Computed values of density of states near the Fermi level and maximum atomic spin moment for films with (11-20) faces

Calculations with r2SCAN in VASP were carried out for 11 films with (11-20) faces. The table gives the resulting density of states near the Fermi level and maximum atomic spin moment. Prior to these calculations, all structures had been relaxed using PBEsol.

| crystal | crystal structure | film | DOS within 0.2 eV of the Fermi level (states/eV per atom) | max. spin moment of an atom (μB) |
|---|---|---|---|---|
| Al3Co(11-20) | R-3m | 5.6 Å | 0.50 | 1.56 |
| CaMn2P2(11-20) | P-3m1 | 7.5 Å | 0.63 | 3.28 |
| CoNiCu(11-20) | P3m1 | 3.7 Å | 0.68 | 2.06 |
| Cs2TiPCl(11-20) | P-6m2 | 8.5 Å | 0.20 | 1.39 |
| NiCu(11-20) | R-3m | 3.7 Å | 0.70 | 0.77 |
| VC(11-20) | WC type | 9.8 Å | 0.56 | 0.85 |
| Cr2SbTe(11-20) | P-6m2 | 8.0 Å | 0.37 | 3.75 |
| CoRu(11-20) | R-3m | 9.0 Å | 1.14 | 1.90 |
| CoRh(11-20) | WC type | 7.9 Å | 0.90 | 2.22 |
| TiCrSb2(11-20) | P-3m1 | 4.0 Å | 0.65 | 3.59 |
| SrMn2P2(11-20) | P-3m1 | 3.8 Å | 0.57 | 3.25 |

For these crystals, knowing the density of states near the Fermi level gives little indication of the maximum atomic spin moment.